Computed minimum direct gap, density and volume per atom of crystals of three elements

Listed here are 11 crystals of three elements together with their minimum direct gap, density and volume per atom, each obtained from an r2SCAN+SOC calculation in the unnamed plane-wave code.

```
crystal         structure  minimum direct gap (eV)  density (g/cm³)  volume per atom (Å³)
ZrHf3O8             P-4m2                    4.950            9.375                  11.1
CaMoO4             I4_1/a                    3.800            4.274                  13.0
NaTaO3   cubic perovskite                    3.336            6.825                  12.3
YTaO4               P-4m2                    3.318            8.114                  11.4
Zn3SeS2              Imm2                    2.273            4.564                  20.6
ZnCd2S3              P3m1                    1.679            4.578                  23.4
SrWS4              I4_1/a                    1.501            4.183                  26.4
GaCuS2              I-42d                    1.244            4.409                  18.6
VAg3O4              I-42m                    1.091            6.005                  15.2
Zn2TeSe               R3m                    0.778            5.463                  25.6
Sr3BiN              Pm-3m                    0.384            5.665                  28.5
```

Sorting the table by minimum direct gap shows the volume per atom changing in the opposite direction in most cases, if not in all. Compare ZnCd2S3 with VAg3O4. The former has the larger minimum direct gap, 1.679 eV against 1.091 eV, but its volume per atom is larger, 23.4 Å³ against 15.2 Å³.

Averaged over the 5 crystals that contain oxygen, the minimum direct gap is 3.299 eV, against 1.310 eV for the rest. The minimum direct gap ranges from 0.384 eV for Sr3BiN to 4.950 eV for ZrHf3O8.